I used Quantum ESPRESSO with PBEsol to calculate the volume per atom and minimum direct gap of 12 crystals that contain arsenic. The table collects the results. The mean atomic mass is listed for reference and follows from the formula alone.

```
crystal,structure,volume per atom (Å³),minimum direct gap (eV),mean atomic mass (u)
AlIn3As2P2,Pmm2,25.33,0.5,72.9
Al4SbAs2P,P-42m,23.69,0.5,51.3
Al3GaAs2N2,P-4m2,15.96,0.6,41.1
Al3B2AsP4,R3m,17.22,0.7,30.1
B6AsN5,Cm,7.05,1.0,17.5
B3AsP2,Pmm2,12.22,1.2,28.2
Ga3AsP2,Cm,20.92,1.2,57.7
Al2AsP,P3m1,21.62,1.9,40.0
BAs,wurtzite,13.64,2.1,42.9
K3AsS4,I-42m,34.74,2.2,40.1
MgVAsO6,Cm,12.55,2.3,27.4
CaVAsO6,Cm,14.50,2.3,29.1
```

Crystals with a larger volume per atom mostly have a higher mean atomic mass as well. I note K3AsS4 and Ga3AsP2 as one departure from the rule. The volume per atom of K3AsS4 (34.74 Å³) is larger than that of Ga3AsP2 (20.92 Å³), and still its mean atomic mass, 40.1 u, is lower than 57.7 u.